### Results for point defects in crystals that contain germanium: density of states near the Fermi level and defect formation energy

Below are the density of states near the Fermi level and defect formation energy of 14 point defects in crystals that contain germanium, all calculated with PBEsol using VASP 6.6.1.

| crystal | crystal structure | defect | DOS within 0.4 eV of the Fermi level (states/eV per atom) | defect formation energy (eV) |
|---|---|---|---|---|
| Ge6SnC | P3m1 | Ge vacancy (site 6 of 6), cell of 31 atoms | 0.155 | 1.909 |
| WMoSi3Ge | Amm2 | W-on-Mo antisite, cell of 36 atoms | 0.156 | 0.510 |
| Si4GeSnC4 | R3m | Ge-on-C antisite (site 3 of 4), cell of 30 atoms | 0.160 | 3.518 |
| Si5GeSnC5 | P3m1 | Si vacancy (site 3 of 5), cell of 35 atoms | 0.164 | 5.033 |
| Pt2SiGe | P4mm | Si-on-Ge antisite, cell of 32 atoms | 0.188 | −0.639 |
| Si5Ge2C | Pmm2 | Si vacancy (site 3 of 3), cell of 31 atoms | 0.196 | 2.413 |
| SiGe | Iba2 | Si vacancy, cell of 31 atoms | 0.208 | 1.271 |
| Si4Ge5Pb | R3m | Ge vacancy (site 4 of 5), cell of 29 atoms | 0.219 | 2.363 |
| Ni2Pt2Si3Ge | Pm | Si vacancy (next to 4 Ni, 2 Pt and 2 Si), cell of 31 atoms | 0.270 | 1.802 |
| W2Si3Ge | Cmmm | Si vacancy (next to 2 Ge, 3 Si and 5 W), cell of 23 atoms | 0.331 | 2.475 |
| LaAlGe | P-6m2 | C interstitial, cell of 25 atoms | 0.343 | 1.361 |
| Ta5Ge3 | I4/mcm | Ta vacancy (11-fold site), cell of 31 atoms | 0.361 | 2.341 |
| Zr4Co7Ge6 | Im-3m | Zr vacancy, cell of 33 atoms | 0.585 | 3.670 |
| Ti8Si7Ge | C2/m | Si vacancy (site 4 of 5), cell of 31 atoms | 0.675 | 2.297 |

In this set, the Si vacancy in Ti8Si7Ge has the highest density of states near the Fermi level and the Ge vacancy in Ge6SnC the lowest density of states near the Fermi level, with values of 0.675 states/eV per atom and 0.155 states/eV per atom. The defect formation energy does not follow the density of states near the Fermi level in any clear way here. For the crystals that contain carbon, 4 in all, the mean density of states near the Fermi level comes to 0.169 states/eV per atom, against 0.334 states/eV per atom for the remaining ones. All defects here are neutral. Their energies refer to atoms exchanged with the pure elements.